Computed formation energy and maximum atomic spin moment for crystals of space group P6_3/mmc that contain cobalt

This table collects PBE results for the formation energy and maximum atomic spin moment of 13 crystals of space group P6_3/mmc that contain cobalt. I performed the calculations with VASP.

```
crystal,formation energy (eV/atom),max. spin moment of an atom (μB)
Mn9CoRe4,0.34,3.01
Na2Co3Au,0.28,1.71
Ta2Co3Sb4,0.17,1.56
LaGaCo5,-0.09,1.52
CrCo3C3,0.24,1.43
Ti2CoP2,-1.04,0.28
Hf2CoP2,-1.14,0.25
Hf2AlCo3,-0.49,0.00
SrCo9P5,-0.64,0.00
Nb2Co3Ge,-0.31,0.00
YGa9Co,-0.21,0.00
Al7In3Co4,-0.26,0.00
Zr2CoP2,-1.23,0.00
```

Crystals with a higher formation energy tend to have a larger maximum atomic spin moment as well. Compare YGa9Co and Ti2CoP2. The formation energy of YGa9Co is higher (−0.21 eV/atom against −1.04 eV/atom), but its maximum atomic spin moment is smaller (0.00 μB against 0.28 μB), contrary to the tendency. The tendency fails as well for Nb2Co3Ge against Hf2CoP2: the formation energy is higher for Nb2Co3Ge (−0.31 eV/atom vs. −1.14 eV/atom), but the maximum atomic spin moment of Nb2Co3Ge is smaller (0.00 μB vs. 0.25 μB).